Results for crystals of space group Cm that contain arsenic: formation energy, lattice parameter a and lattice parameter b

The table lists formation energy, lattice parameter a and lattice parameter b for 6 crystals of space group Cm that contain arsenic. I calculated every value with PBE, running ABINIT.

| crystal | formation energy (eV/atom) | a (Å) | b (Å) |
|---|---|---|---|
| In4AsP3 | -0.234 | 14.11 | 4.2554 |
| Al4AsP3 | -0.594 | 13.04 | 3.9342 |
| In4SbAsP2 | -0.183 | 14.49 | 4.3683 |
| Ga4Sb3As | -0.175 | 16.00 | 4.3089 |
| Al4SbAsP2 | -0.443 | 13.43 | 4.0546 |
| Ga4SbAsP2 | -0.303 | 13.49 | 4.0610 |

Of all the crystals here, Ga4Sb3As has the largest lattice parameter a (16.00 Å) and Al4AsP3 the smallest (13.04 Å). The order by lattice parameter a and the order by formation energy are identical here, for every crystal. With one element moving down its group, as in Al4SbAsP2 13.43 Å, Ga4SbAsP2 13.49 Å, In4SbAsP2 14.49 Å, the lattice parameter a rises throughout.